# Crystals that contain indium: minimum direct gaps

Here we look at 14 crystals that contain indium. The table shows their minimum direct gaps. We calculated these values with optB88-vdW, using CP2K 2026.2. The crystal structures were relaxed before these calculations. This was done with another method, PBE+D3(BJ). One column is different from the others. The mean atomic mass comes from the formula, not from the calculations.

```
crystal            mean atomic mass (u)  minimum direct gap (eV)
GaInTeSe (Cm)                      97.8                    0.214
Ga3InTe4 (P3m1)                   104.3                    0.219
GaIn3TeSe3 (Cm)                    97.3                    0.272
Ga2In2Se3S (P3m1)                  79.8                    0.325
GaInSe2 (P6_3mc)                   85.6                    0.331
In3Se2S (Cm)                       89.1                    0.355
In2SeS (R3m)                       85.2                    0.393
Ga3InSe4 (P3m1)                    80.0                    0.457
In4SeS3 (P3m1)                     79.3                    0.554
In6TeSe4S (Cm)                     97.0                    0.738
ScInSe3 (P3m1)                     79.3                    0.956
Al2GaInTeSe3 (Cm)                  75.4                    1.127
Al2InBN4 (Cm)                      29.5                    1.745
InB5N6 (R32)                       21.1                    3.256
```

Which crystal has the largest minimum direct gap? The answer is InB5N6, with 3.256 eV. The smallest minimum direct gap is found for GaInTeSe, with 0.214 eV. Now compare the minimum direct gap with the mean atomic mass. Crystals with a larger minimum direct gap mostly have a lower mean atomic mass. This is a tendency, not a strict rule.

Here is one exception. The minimum direct gap of In6TeSe4S is 0.738 eV, and that of Ga2In2Se3S is 0.325 eV. So In6TeSe4S has the larger minimum direct gap. But the mean atomic mass of In6TeSe4S is higher: 97.0 u, compared with 79.8 u for Ga2In2Se3S. Some crystals contain selenium. There are 11 of them. On average, their minimum direct gap is 0.520 eV. For the others, the average is 1.740 eV.